Table of band gap and effective electron mass for crystals of space group P-4m2

The table below lists the band gap and effective electron mass of 8 crystals of space group P-4m2, as calculated with PBEsol in VASP 6.6.1.

```
crystal     band gap (eV)  electron mass (mₑ)
MgMn3S4               1.0               1.757
GaBN2                 3.0               0.459
ZrGeO4                1.0               0.257
Rb4Al3GaO8            3.2               0.377
ZrSO                  1.3               1.125
Si2SnCO8              3.2               0.770
SiSn3O8               2.1               0.357
KMgScN2               1.5               0.399
```

The smallest effective electron mass was calculated for ZrGeO4, 0.257 mₑ, whereas MgMn3S4 reaches the largest effective electron mass in the set, 1.757 mₑ. No tendency linking the effective electron mass to the band gap could be identified from these data.

The calculations do not establish that every crystal listed can be made. Some of them are purely hypothetical.